Calculated effective hole mass and band gap, crystals of space group P3m1

For 6 crystals of space group P3m1 I ran PBE calculations in CP2K. The table gives the resulting effective hole mass and band gap. I took the mean atomic mass from the formula, not from the calculations. I expect the PBE band gaps to be on the small side compared with measurement.

```
crystal     mean atomic mass (u)  hole mass (mₑ)  band gap (eV)
Al3GaSb4                      80           0.117            0.4
CsAu3AsCl                    139           0.322            0.6
Zn5PbSe3S3                    72           0.477            0.7
Al2InP3                       44           0.297            1.3
AlB3N4                        14           1.002            3.6
KTiTlF6                       45           2.043            4.0
```

The band gap ranges from 0.4 eV for Al3GaSb4 to 4.0 eV for KTiTlF6. A larger band gap tends to go with a larger effective hole mass, though not in every case. Compare Al2InP3 and CsAu3AsCl. The band gap of Al2InP3 is larger (1.3 eV against 0.6 eV), but its effective hole mass, 0.297 mₑ, is smaller than that of CsAu3AsCl, 0.322 mₑ.